The 10 crystals that contain palladium in the table below were treated with EAM in LAMMPS, and their calculated mean nearest-neighbour distance and density are listed. Mean atomic masses were computed from the chemical formulae and do not depend on the calculations.

| crystal | structure | mean atomic mass (u) | mean nearest-neighbour distance (Å) | density (g/cm³) |
|---|---|---|---|---|
| Co2Pd | I4/mcm | 74.76 | 2.400 | 9.1 |
| Ni12Pd2Pt | C2/m | 74.15 | 2.497 | 10.5 |
| FeCo2Ni2Pd3 | Pm | 76.29 | 2.569 | 10.0 |
| FePd | P-3m1 | 81.13 | 2.599 | 10.0 |
| Fe2CoPd | Cmmm | 69.26 | 2.603 | 9.2 |
| CoNiPd2 | P-6m2 | 82.62 | 2.647 | 10.4 |
| Pd5Pt | Pmmm | 121.20 | 2.736 | 13.7 |
| Pd2Pt | P-3m1 | 135.97 | 2.738 | 15.4 |
| PdPt2 | I4/mmm | 165.53 | 2.742 | 18.5 |
| AgPd | P4/nmm | 107.15 | 2.764 | 11.2 |

Values of the mean nearest-neighbour distance range from 2.400 Å for Co2Pd to 2.764 Å for AgPd. Broadly speaking, the mean atomic mass follows the mean nearest-neighbour distance: where one is larger, the other is usually higher. The comparison of Fe2CoPd with Co2Pd runs counter to this trend. Although Fe2CoPd has the larger mean nearest-neighbour distance of the two (2.603 Å against 2.400 Å), its mean atomic mass is lower (69.26 u against 74.76 u). A similar mean nearest-neighbour distance does not imply a similar mean atomic mass: Pd5Pt and PdPt2, at 2.736 Å and 2.742 Å, have mean atomic masses of 121.20 u and 165.53 u respectively.